Comparing change in volume per atom, distance to the site's neighbours and maximum gap near the Fermi level across zinc-doped crystals

For 10 zinc-doped crystals, we worked out the change in volume per atom, distance to the site's neighbours and maximum gap near the Fermi level. The method was r2SCAN, and the program was the unnamed code. The table shows the values.

| crystal | crystal structure | defect | change in volume (%) | mean distance to neighbours (Å) | max. gap near the Fermi level (eV) |
|---|---|---|---|---|---|
| CuBS2 | I-42d | Zn-doped, cell of 40 atoms | 0.49 | 2.3088 | 1.8 |
| RbAu | CsCl type | Zn-doped, cell of 32 atoms | 0.56 | 3.6818 | 0.5 |
| LaAlO3 | R-3c | Zn-doped, cell of 70 atoms | 0.96 | 2.0041 | 4.3 |
| MgF2 | P4_2/mnm | Zn-doped, cell of 24 atoms | 0.82 | 2.0270 | 6.8 |
| AlInP2 | R3m | Zn-doped, cell of 52 atoms | -1.09 | 2.3654 | 1.6 |
| Tl3AsSe3 | R3m | Zn-doped, cell of 28 atoms | -0.65 | 2.4473 | 0.9 |
| Cu2SiS3 | Cmc2_1 | Zn-doped, cell of 36 atoms | 1.11 | 2.3384 | 0.6 |
| GaIn4P5 | R3m | Zn-doped, cell of 30 atoms | -1.90 | 2.3818 | 0.9 |
| CdCuAgSiSe4 | I-4 | Zn-doped, cell of 32 atoms | -1.33 | 2.5436 | 0.7 |
| GaInP2 | Pmn2_1 | Zn-doped, cell of 32 atoms | -0.27 | 2.3753 | 1.5 |

Of all the crystals, Zn-doped MgF2 has the largest maximum gap near the Fermi level (6.8 eV). Zn-doped RbAu has the smallest maximum gap near the Fermi level (0.5 eV). Crystals with a larger distance to the site's neighbours mostly have a smaller maximum gap near the Fermi level. This is a trend, not a strict rule. Zn-doped Tl3AsSe3 does not fit the trend when compared with Zn-doped Cu2SiS3. It has the larger distance to the site's neighbours of the two (2.4473 Å and 2.3384 Å). However, its maximum gap near the Fermi level is larger (0.9 eV and 0.6 eV).